**Computed values: effective electron mass and band gap of crystals of space group R3m**

In this example, GPAW and r2SCAN were used to calculate the effective electron mass and band gap for 7 crystals of space group R3m, and the results are collected in the table below. These calculations start from structures that had already been relaxed with PBE. The column with the mean atomic mass is worked out from the formula and is not an output of the calculations.

| crystal | mean atomic mass (u) | electron mass (mₑ) | band gap (eV) |
|---|---|---|---|
| K2ZrAlBO6 | 27.56 | 0.52 | 4.093 |
| LiGaAsI | 69.62 | 0.09 | 1.058 |
| SnPbTeSe | 133.12 | 0.13 | 0.402 |
| ZnSiN2 | 30.37 | 0.24 | 1.006 |
| B2PN | 16.65 | 0.40 | 0.505 |
| Al2AsP | 39.96 | 0.33 | 1.755 |
| Li7AgAuN3 | 32.95 | 0.23 | 0.686 |

As a general pattern, the effective electron mass tends to be smaller where the mean atomic mass is higher. Some crystals may not follow it. Not every pair follows it. Compare K2ZrAlBO6 and B2PN: the mean atomic mass of K2ZrAlBO6 is 27.56 u, that of B2PN is 16.65 u, but for the effective electron mass we find 0.52 mₑ for K2ZrAlBO6 and 0.40 mₑ for B2PN, so the effective electron mass of K2ZrAlBO6 is larger.